# Results for crystals that contain nitrogen: band gap, minimum optical phonon frequency and maximum zone-centre phonon frequency without LO shift

For each of 8 crystals that contain nitrogen, the table lists the band gap, minimum optical phonon frequency and maximum zone-centre phonon frequency without LO shift. These are computed values, obtained with optB88-vdW as implemented in VASP.

| crystal | structure | band gap (eV) | min. optical phonon at Γ (cm⁻¹) | max. phonon at Γ, no LO shift (cm⁻¹) |
|---|---|---|---|---|
| BN | P-6m2 | 4.35 | 51.1 | 1338.98 |
| AlN | P-6m2 | 1.96 | -209.6 | 849.79 |
| GaN | P-6m2 | 1.23 | -82.1 | 706.94 |
| Sr2ZnN2 | I4/mmm | 0.77 | 109.5 | 639.43 |
| ZrTiN2 | P4/mmm | 0.00 | 217.0 | 560.34 |
| Al4PN3 | P-43m | 0.00 | 245.3 | 578.68 |
| TaN | WC type | 0.00 | 513.0 | 533.56 |
| V2CN | P-6m2 | 0.00 | 290.6 | 684.46 |

The series BN 4.35 eV, AlN 1.96 eV, GaN 1.23 eV replaces one element by the next heavier member of its group each time. The band gap drops with every replacement. If one sorts the crystals by band gap, the maximum zone-centre phonon frequency without LO shift mostly increases along with it: a larger band gap tends to come with a higher maximum zone-centre phonon frequency without LO shift. Compare Sr2ZnN2 with V2CN. The band gap of Sr2ZnN2 is larger (0.77 eV against 0.00 eV), while its maximum zone-centre phonon frequency without LO shift is lower (639.43 cm⁻¹ against 684.46 cm⁻¹), contrary to the tendency. If the table shows a negative phonon frequency, that frequency is in fact imaginary. The structure is then not stable in this form.